Volume per atom and net spin moment per atom for a set of crystals that contain zirconium

The table below lists the volume per atom and net spin moment per atom of 9 crystals that contain zirconium, as calculated with PBE in VASP 6.6.1. With PBE, volumes are usually slightly overestimated, and the densities slightly underestimated.

```
crystal,structure,volume per atom (Å³),net moment per atom (μB)
ZrNi3C4,P6_3/m,9.34,0.000
ZrFe4Si2,P4_2/mnm,12.68,0.520
Zr2Co3Ni,R-3m,13.77,0.185
ZrCrFe,Amm2,14.60,0.345
ZrMnAs,Pnma,16.08,0.679
ZrV2P12,C2/c,16.78,0.000
Zr8FeCo3,C222,18.55,0.000
Zr3Mn2SiSn3,P6_3/mcm,19.80,0.713
Zr6Hf4Cr3Ge,P6_3/mmc,20.23,0.000
```

For the crystals listed here, the net spin moment per atom cannot be predicted from the volume per atom in any clear way.